# Computed band gap, density, lattice parameter a and formation energy across crystals of space group P-43m that contain germanium

The following values of band gap, density, lattice parameter a and formation energy were calculated for 9 crystals of space group P-43m that contain germanium with PBEsol, using Quantum ESPRESSO.

| crystal | band gap (eV) | density (g/cm³) | a (Å) | formation energy (eV/atom) |
|---|---|---|---|---|
| Zr3GeO8 | 4.053 | 6.14 | 5.0426 | -3.100 |
| Ge3P4 | 0.000 | 4.12 | 5.1661 | 0.020 |
| GeSn4C3 | 0.000 | 6.49 | 5.3051 | 0.791 |
| V4Co4SiGe3 | 0.606 | 7.13 | 5.4260 | -0.490 |
| Si3Ge4Sn | 0.204 | 4.48 | 5.6762 | 0.057 |
| Ge3Sn4C | 0.000 | 5.87 | 5.8430 | 0.355 |
| Ti4Pd3PtGe4 | 0.668 | 8.09 | 5.8908 | -0.725 |
| Ti4PdPt3Ge4 | 0.876 | 9.45 | 5.9083 | -0.839 |
| Li4Al4Si3Ge | 0.000 | 2.36 | 5.9085 | -0.237 |

Across the table, the band gap generally falls as the formation energy rises. The tendency does not hold for Si3Ge4Sn and Li4Al4Si3Ge. The formation energy of Si3Ge4Sn is higher, 0.057 eV/atom against -0.237 eV/atom, but its band gap, 0.204 eV, is larger than that of Li4Al4Si3Ge, 0.000 eV.

It is not clear from such calculations that all of these crystals can be made, and some of them are purely hypothetical.